**Computed density of states near the Fermi level and distance to the site's neighbours for a set of point defects in crystals that contain silicon**

This section turns to 20 point defects in crystals that contain silicon, whose density of states near the Fermi level and distance to the site's neighbours were computed with PBE as implemented in VASP and are listed in the table that follows.

```
crystal     crystal structure                                              defect  DOS within 0.4 eV of the Fermi level (states/eV per atom)  mean distance to neighbours (Å)
Pt2Si                  I4/mmm                          Ge-doped, cell of 24 atoms                                                       0.28                            2.546
WSiGe                    Amm2                                              25% Mn                                                       0.30                            2.651
W2MoSi6                  C2/m                          As-doped, cell of 27 atoms                                                       0.17                            2.668
TiNbSi4                  F222                                            16.7% Zr                                                       0.28                            2.900
Si2GeC                    R3m                                               25% P                                                       0.21                            2.122
TiSi                     Pnma     25% Zn, +2.4% biaxial strain in the (100) plane                                                       0.67                            2.636
CoNiSi4                P4/mmm                          Cu-doped, cell of 24 atoms                                                       0.20                            2.398
W3Si5Ge                  Fmm2                          Bi-doped, cell of 27 atoms                                                       0.20                            2.773
HfNi2Si2               I4/mmm                          Zr-doped, cell of 25 atoms                                                       0.54                            2.985
Si3C                     R-3m                           P-doped, cell of 32 atoms                                                       0.18                            2.338
Li2ZnSi3                 P3m1                          As-doped, cell of 24 atoms                                                       0.20                            2.698
LaZr3Si4                   Pm  16.7% Nb, −0.75% biaxial strain in the (001) plane                                                       0.44                            2.768
W3MoSi6Ge2               Imm2                                            8.33% Zn                                                       0.25                            2.675
ZnIr2Si2                P-3m1                                            8.33% Ge                                                       0.31                            2.529
PtIrSi2                Pmn2_1                          Bi-doped, cell of 32 atoms                                                       0.19                            2.784
TiSi2                    Cmcm                          Sc-doped, cell of 30 atoms                                                       0.28                            2.719
SrAg2Si2               I4/mmm                          Sn-doped, cell of 25 atoms                                                       0.32                            2.602
TaSiC2                 P6_3mc                                             6.25% N                                                       0.36                            1.934
WSi2                   I4/mmm                                            5.56% As                                                       0.17                            2.668
PdPt3Si3Ge                 Pm                                            8.33% Al                                                       0.26                            2.648
```

Averaging the density of states near the Fermi level separately gives 0.41 states/eV per atom for the 3 crystals that contain titanium and 0.27 states/eV per atom for the rest of the table. The density of states near the Fermi level offers little guidance as to the distance to the site's neighbours here, since the two show no clear connection across the table.